Crystals that contain nickel: calculated mean nearest-neighbour distance and degree of spin polarisation near the Fermi level

Below are mean nearest-neighbour distance and degree of spin polarisation near the Fermi level for 14 crystals that contain nickel. All numbers come from PBEsol calculations run in VASP.

```
crystal     structure  mean nearest-neighbour distance (Å)  degree of spin polarisation (%)
NiAgIr6         P-6m2                                2.671                               11
InNi3            Pmmm                                2.479                               29
Co2NiCu2          R3m                                2.437                               54
GdAl3Ni          I4mm                                2.469                               11
MnAl2Ni3       P4/mmm                                2.476                               21
FeCoNi2         I-4m2                                2.454                               67
CoNi4Ru3         P2/m                                2.513                               23
MnNiRhGe        F-43m                                2.545                               32
Co2NiRu            Cm                                2.469                                7
CoNi2PtRu4     P4/mmm                                2.562                                8
LiNi8          I4/mmm                                2.430                               75
NiPt7            P2/m                                2.690                               21
PrNi2B2C       I4/mmm                                1.860                               72
La2CrNiO6         R-3                                2.016                              100
```

The degree of spin polarisation near the Fermi level mostly runs against the mean nearest-neighbour distance here, with some exceptions. MnNiRhGe and GdAl3Ni go against this: MnNiRhGe has the larger mean nearest-neighbour distance (2.545 Å against 2.469 Å), yet its degree of spin polarisation near the Fermi level is higher, 32 % against 11 %. Averaged over the 3 crystals that contain ruthenium, the degree of spin polarisation near the Fermi level is 13 %, against 45 % for the rest.